I have now computed band gaps for 6 crystals of space group Fddd with HSE06@PBE, running GPAW, and the results are collected in the following table. I did not relax the structures in this step. They come from an earlier relaxation with r2SCAN. The mean atomic mass column is taken from the formulas and not from any of the runs.

| crystal | mean atomic mass (u) | band gap (eV) |
|---|---|---|
| BiOF | 81.33 | 4.23 |
| Cs2TaAgS4 | 85.36 | 3.70 |
| Na2SO4 | 20.29 | 7.16 |
| Ag2SO4 | 44.54 | 2.94 |
| K2TaAgS4 | 61.91 | 3.63 |
| Rb2TaAgS4 | 73.50 | 3.71 |

The band gap ranges from 2.94 eV for Ag2SO4 to 7.16 eV for Na2SO4. I see no clear relation between band gap and mean atomic mass in this table. In the series K2TaAgS4 3.63 eV, Rb2TaAgS4 3.71 eV, Cs2TaAgS4 3.70 eV, only one element changes, moving down a group, but the band gap does not change in one direction throughout.